## Calculated mean nearest-neighbour distance and density for crystals that contain aluminium

Below are the mean nearest-neighbour distance and density of 12 crystals that contain aluminium. We calculated them with PBE, using SIESTA 5.4.2. Mean atomic mass comes from the chemical formula alone. No calculation was needed for it.

| crystal | structure | mean nearest-neighbour distance (Å) | mean atomic mass (u) | density (g/cm³) |
|---|---|---|---|---|
| AlBiO3 | R3c | 2.02 | 56.79 | 8.30 |
| Al7Ni | Cmmm | 2.63 | 30.95 | 3.35 |
| NbAl2Ir | P4/mmm | 2.78 | 84.77 | 9.11 |
| BaLuAl4Ge4 | P2/m | 2.67 | 71.07 | 5.15 |
| Al3Sb2As3P2 | R3m | 2.51 | 61.12 | 3.75 |
| YSc2AlN4 | Pmmm | 2.20 | 32.73 | 4.64 |
| TiTaAl4Ni2 | Pmm2 | 2.57 | 56.77 | 6.43 |
| La2Al3In | Pmm2 | 2.90 | 78.93 | 5.15 |
| CrAlB3 | Cm | 1.96 | 22.28 | 4.03 |
| Al7Co4Rh | Pmmm | 2.44 | 43.96 | 4.84 |
| HfTi3AlN3 | P-3m1 | 2.22 | 48.89 | 6.74 |
| AlGaIn2S6 | R3 | 2.46 | 51.87 | 4.16 |

Crystals with a larger mean nearest-neighbour distance tend to have a higher mean atomic mass as well. The rule is not strict. Compare Al7Ni and AlBiO3. Al7Ni has the larger mean nearest-neighbour distance, 2.63 Å against 2.02 Å. But its mean atomic mass, 30.95 u, is lower than the 56.79 u of AlBiO3. The mean nearest-neighbour distance ranges from 1.96 Å for CrAlB3 to 2.90 Å for La2Al3In.